## Minimum direct gaps for a set of crystals of space group Imm2

Values of minimum direct gaps for 13 crystals of space group Imm2 are given below. They were calculated with GPAW at the PBEsol+D3(BJ) level. The geometries used here come from a prior PBEsol relaxation. The mean atomic mass is not a calculated result. It follows from the formula.

| crystal | mean atomic mass (u) | minimum direct gap (eV) |
|---|---|---|
| AlGaInSb3 | 96.13 | 0.21 |
| Cd5TeSe4 | 100.55 | 0.29 |
| Al2GaSb2As | 73.69 | 0.53 |
| Al4GaSb5 | 78.65 | 1.06 |
| MgCd2Se3 | 81.01 | 1.09 |
| Al3SbAsP | 51.43 | 1.10 |
| Al2GaAsP2 | 43.43 | 1.45 |
| AgNO2 | 38.47 | 1.63 |
| Mg5TeSe4 | 56.50 | 1.85 |
| LiNO2 | 13.24 | 2.20 |
| KNO2 | 21.28 | 2.58 |
| NaNO2 | 17.25 | 2.59 |
| LaLuAl2O6 | 46.38 | 4.36 |

The mean atomic mass and the minimum direct gap tend to move in opposite directions in this table. An exception: LaLuAl2O6 has a higher mean atomic mass than LiNO2 (46.38 u against 13.24 u), yet its minimum direct gap of 4.36 eV is larger than the 2.20 eV of LiNO2.

Whether every crystal here can be made is not shown by these calculations. Some are known only on paper.